## Volume per atom and density of crystals that contain oxygen

Calculations with MACE-MPA-0 in MACE 0.3.16 give the volume per atom and density of the 11 crystals that contain oxygen listed here. Mean atomic masses are given for reference. They follow from the chemical formulas and are not results of the calculations.

```
crystal                    volume per atom (Å³)  density (g/cm³)  mean atomic mass (u)
TiSi3O8 (Immm)                              8.7             4.14                  21.7
Sc3Zn2GaO8 (R-3m)                          11.9             4.61                  33.1
Al2GaInCd2O8 (Pm)                          12.0             5.82                  42.2
La2VFeO6 (P4/mmm)                          12.4             6.44                  48.1
Mn3BiO8 (R-3m)                             13.4             5.17                  41.8
HfTiPb2O6 (P4/mmm)                         13.5             9.05                  73.7
Zn4SnO5 (Imm2)                             13.6             5.60                  46.0
SrHfO3 (cubic perovskite)                  14.2             7.35                  62.8
Ba4ZrHf3S2O10 (P4mm)                       16.8             6.92                  70.0
RbO (zinc blende)                          31.4             2.69                  50.7
Ba4As2O (I4/mmm)                           33.7             5.03                 102.2
```

The volume per atom ranges from 8.7 Å³ for TiSi3O8 to 33.7 Å³ for Ba4As2O. On the whole, the mean atomic mass and the volume per atom rise together: where the mean atomic mass is higher, the volume per atom is mostly larger too. HfTiPb2O6 and RbO go against this tendency. The mean atomic mass of HfTiPb2O6 is higher (73.7 u against 50.7 u), while its volume per atom is smaller: 13.5 Å³ against 31.4 Å³.